## Crystals that contain magnesium compared by band gap, effective electron mass and effective hole mass

For 16 crystals that contain magnesium, band gap, effective electron mass and effective hole mass were calculated with LDA, using FLEUR. The results are collected below. The crystal structures had been relaxed with PBEsol before these calculations. Unlike the other values, the mean atomic mass comes directly from the formula. Whether every crystal listed here can actually be made is not settled by these calculations. Some of them are known only on paper.

| crystal | structure | band gap (eV) | electron mass (mₑ) | hole mass (mₑ) | mean atomic mass (u) |
|---|---|---|---|---|---|
| Li2Mg2PN | R3m | 0.604 | 0.19 | 0.364 | 17.9 |
| MgO | rock salt | 4.622 | 0.35 | 0.846 | 20.2 |
| Mg3SbH3 | Pm-3m | 1.238 | 0.22 | 0.570 | 28.2 |
| MgZnO2 | P-4m2 | 1.930 | 0.26 | 0.856 | 30.4 |
| MgGeN2 | R-3m | 2.272 | 0.39 | 0.699 | 31.2 |
| Na4MgCdCl8 | P2/m | 3.781 | 0.44 | 1.494 | 36.6 |
| Mg3CdS4 | P-43m | 2.497 | 0.22 | 0.561 | 39.2 |
| MgZn2CdO4 | Amm2 | 0.676 | 0.18 | 0.478 | 41.4 |
| Na2MgZnAs2 | P-4m2 | 0.414 | 0.06 | 0.132 | 47.6 |
| MgZn2CdS4 | P3m1 | 1.481 | 0.17 | 0.490 | 49.5 |
| MgCd2S3 | P3m1 | 1.363 | 0.15 | 0.373 | 57.6 |
| MgZn2CdSe2S2 | P3m1 | 1.204 | 0.12 | 0.327 | 61.2 |
| MgHgS2 | P3m1 | 0.630 | 0.10 | 0.271 | 72.3 |
| MgTe | zinc blende | 2.241 | 0.16 | 0.393 | 76.0 |
| MgCdTe2 | P3m1 | 1.155 | 0.10 | 0.274 | 98.0 |
| MgPb2TeSe2 | P-3m1 | 0.346 | 0.20 | 0.216 | 120.7 |

A larger effective hole mass tends to come with a larger band gap. The trend does not always hold. Mg3SbH3 has a larger effective hole mass than MgTe (0.570 mₑ against 0.393 mₑ), yet its band gap is smaller: 1.238 eV compared with 2.241 eV. For MgO the effective hole mass is 0.846 mₑ, for MgZnO2 it is 0.856 mₑ, almost the same. The band gap, by contrast, is 4.622 eV for MgO and 1.930 eV for MgZnO2.